## Calculated density, formation energy and volume per atom of crystals that contain antimony

Calculations with PBE, carried out in GPAW, yielded the density, formation energy and volume per atom of the 15 crystals that contain antimony shown in the table.

```
crystal             density (g/cm³)  formation energy (eV/atom)  volume per atom (Å³)
GeSb (zinc blende)            4.823                       0.283                 33.47
Zn2GeSbP (P4mm)               5.250                       0.185                 22.53
Cu7Ag2Sn2Sb (P3m1)            8.842                       0.088                 15.96
Al2BSbAs2 (I-4m2)             4.210                       0.042                 22.11
TaSbSe5 (I4mm)                3.519                       0.015                 47.02
ZnSiSbP (Pmm2)                4.351                      -0.051                 23.49
GeSb2Te2Se2 (Imm2)            5.686                      -0.098                 30.43
Ga4BiSb3 (P-43m)              5.758                      -0.130                 30.75
InSb (zinc blende)            5.444                      -0.133                 36.08
Ta3SbS10 (P4mm)               3.016                      -0.325                 38.74
Al2Ga2SbAs3 (Fmm2)            4.441                      -0.337                 25.24
Pd3BiSbSe2 (C2/m)             8.736                      -0.363                 21.94
RbK2SbCl6 (Fm-3m)             2.189                      -1.505                 37.79
NaSr3SbO6 (R-3c)              5.068                      -2.333                 15.00
Y2TaSbO8 (P2)                 6.609                      -2.815                 12.74
```

Values of formation energy extend from -2.815 eV/atom, calculated for Y2TaSbO8, up to 0.283 eV/atom, calculated for GeSb. In the present data, the formation energy and the volume per atom are not related in any evident way. With PBE, volumes are usually overestimated slightly, and densities are therefore slightly underestimated.